A table of crystals that contain calcium with their effective hole mass, band gap and effective electron mass

Below are 7 crystals that contain calcium. Their effective hole mass, band gap and effective electron mass come from LDA (VWN) calculations carried out in FLEUR. A relaxation with PBEsol preceded these calculations and fixed the structures. The formula alone fixes the mean atomic mass, so this column is not a calculated result.

\begin{tabular}{lrrrr}
\hline
crystal & hole mass (mₑ) & mean atomic mass (u) & band gap (eV) & electron mass (mₑ) \\
\hline
CaMg2Bi2 (P-3m1) & 0.09 & 101.33 & 0.481 & 0.04 \\
CaMg2Sb2 (P-3m1) & 0.20 & 66.44 & 0.694 & 0.29 \\
CaZn2P2 (P-3m1) & 0.21 & 46.56 & 0.685 & 0.32 \\
NaCaSb (P4/nmm) & 1.81 & 61.61 & 0.904 & 0.44 \\
CaLiH3 (cubic perovskite) & 0.24 & 10.01 & 0.926 & 0.46 \\
CaF2 (fluorite) & 1.89 & 26.02 & 7.029 & 0.54 \\
Ca2ZnN2 (I4/mmm) & 0.77 & 34.71 & 0.659 & 1.25 \\
\hline
\end{tabular}

The band gap ranges from 0.481 eV for CaMg2Bi2 to 7.029 eV for CaF2. Crystals with a larger band gap mostly have a larger effective hole mass as well. CaMg2Sb2 and Ca2ZnN2 go against this tendency: CaMg2Sb2 has the larger band gap (0.694 eV against 0.659 eV), yet its effective hole mass, 0.20 mₑ, is smaller than that of Ca2ZnN2, 0.77 mₑ.